# Volumes per atom of crystals of space group P-3m1

The volumes per atom shown here for 12 crystals of space group P-3m1 are calculated values. VASP 6.6.1 was used, with PBE as the method. Unlike the other columns, the mean atomic mass follows directly from the formula.

| crystal | volume per atom (Å³) | mean atomic mass (u) |
|---|---|---|
| Al6N | 14.34 | 25.1 |
| Al | 16.51 | 27.0 |
| ScIn3N2 | 17.87 | 69.6 |
| Si3Ge2 | 18.56 | 45.9 |
| Ga2PdS2 | 18.57 | 62.0 |
| Hf4C | 18.93 | 145.2 |
| Ag3S2 | 19.51 | 77.5 |
| NaMg2Si2 | 22.16 | 25.6 |
| Na2Pd | 22.71 | 50.8 |
| CuSn2 | 22.78 | 100.3 |
| InAs2 | 23.39 | 88.2 |
| Bi6Te | 35.11 | 197.4 |

When the crystals are compared by volume per atom, those with the larger values are mostly found to have a higher mean atomic mass too. NaMg2Si2 and ScIn3N2 go against this. Although the volume per atom of NaMg2Si2 (22.16 Å³) is larger than that of ScIn3N2 (17.87 Å³), a lower mean atomic mass is obtained for NaMg2Si2: 25.6 u against 69.6 u. Although the volume per atom is nearly the same for Si3Ge2 (18.56 Å³) and Hf4C (18.93 Å³), their mean atomic mass is not: 45.9 u for Si3Ge2, 145.2 u for Hf4C. The volume per atom of Bi6Te, 35.11 Å³, is the largest value in the table. At the other end, 14.34 Å³ is obtained for Al6N.